Using VASP at the PBEsol level, we calculated the formation energy and minimum optical phonon frequency of 7 crystals that contain mercury. The values are listed below.

| crystal | structure | formation energy (eV/atom) | min. optical phonon at Γ (cm⁻¹) |
|---|---|---|---|
| HgPtF6 | R-3m | −1.33 | −60 |
| Cs2HgS | Heusler | −0.71 | 46 |
| MgCdHgTe3 | P3m1 | −0.44 | 21 |
| Ag2HgSiTe4 | I-42m | −0.06 | 23 |
| HgRu2Si | P4/mmm | −0.15 | 93 |
| ZnHgO2 | P-4m2 | −0.84 | 23 |
| Mg5HgO6 | P4/mmm | −2.28 | −132 |

Of the crystals in the table, Ag2HgSiTe4 has the highest formation energy (−0.06 eV/atom) and Mg5HgO6 the lowest formation energy (−2.28 eV/atom). As the formation energy becomes higher, the minimum optical phonon frequency mostly becomes higher too, with some exceptions. The trend does not hold everywhere. Compare MgCdHgTe3 and ZnHgO2, with a formation energy of −0.44 eV/atom and −0.84 eV/atom respectively. Although MgCdHgTe3 has the higher formation energy, its minimum optical phonon frequency of 21 cm⁻¹ is lower than the 23 cm⁻¹ found for ZnHgO2. In the table of phonon frequencies, a negative value is the usual way of writing an imaginary frequency. An imaginary frequency means that the structure is not stable in this form.